# Films with (001) faces compared by ionisation energy and surface energy

The table below lists the ionisation energy and surface energy of 8 films with (001) faces. All values were calculated with PBEsol in ABINIT.

| crystal | crystal structure | film | ionisation energy (eV) | surface energy (J/m²) |
|---|---|---|---|---|
| LiI(001) | rock salt | 8.9 Å | 6.02 | 0.13 |
| BaTiAg2Se4(001) | I222 | 4.2 Å | 5.64 | 0.29 |
| CaS(001) | rock salt | 8.5 Å | 4.84 | 0.50 |
| BaH2(001) | Pnma | 3.9 Å | 3.72 | 0.50 |
| ScInN2(001) | I4_1/amd | 4.5 Å | 3.86 | 1.07 |
| ZrHfO4(001) | P2_1/c | 8.0 Å | 6.40 | 1.53 |
| AlN(001) | rock salt | 16.2 Å | 4.81 | 1.58 |
| LiAlO2(001) | P4_12_12 | 6.3 Å | 6.38 | 1.68 |

The surface energy runs from 0.13 J/m² for LiI(001) up to 1.68 J/m² for LiAlO2(001). Knowing the ionisation energy of a crystal here does not tell you much about its surface energy. A similar ionisation energy does not mean a similar surface energy: CaS(001) and AlN(001) have 4.84 eV and 4.81 eV, but 0.50 J/m² and 1.58 J/m².